Crystals of space group Cm: formation energy, volume per atom and band gap

We ran PBEsol calculations in VASP for 12 crystals of space group Cm. The table shows the resulting formation energy, volume per atom and band gap.

```
crystal         formation energy (eV/atom)  volume per atom (Å³)  band gap (eV)
GaAl3N4                             -1.293                 10.69          3.456
Mg5SeS4                             -1.370                 23.21          2.852
Pb4TeSe2S                           -0.488                 28.86          0.321
Hf2Sn2SeS7                          -0.929                 23.10          0.200
Mg2ZnCd2HgO6                        -1.504                 14.00          0.147
Cd3Hg3Te5Se                         -0.263                 33.45          0.000
SiSnPb8                              0.327                 37.98          0.000
Al2GaIn3Sb3As3                      -0.116                 28.57          0.000
SiGe2Sn                              0.060                 24.63          0.000
Mn3AlAuO8                           -1.629                 10.31          0.000
AlGaIn2Sb2As2                       -0.148                 28.49          0.000
Ge2BiSbTe5                          -0.078                 30.64          0.000
```

The largest volume per atom in the table belongs to SiSnPb8, at 37.98 Å³. The smallest belongs to Mn3AlAuO8, at 10.31 Å³. Where the volume per atom is larger, the formation energy is usually higher too. Cd3Hg3Te5Se and SiGe2Sn go against this tendency. Cd3Hg3Te5Se has the larger volume per atom (33.45 Å³ against 24.63 Å³), but its formation energy is lower (-0.263 eV/atom against 0.060 eV/atom). The tendency also fails for Pb4TeSe2S and AlGaIn2Sb2As2. Pb4TeSe2S has a larger volume per atom than AlGaIn2Sb2As2 (28.86 Å³ vs. 28.49 Å³). Its formation energy, however, is lower than that of AlGaIn2Sb2As2 (-0.488 eV/atom vs. -0.148 eV/atom). 3 crystals in the table contain tellurium. Their mean volume per atom is 30.98 Å³, compared with 22.33 Å³ for the remaining ones.

Measured band gaps are usually larger than those from PBEsol.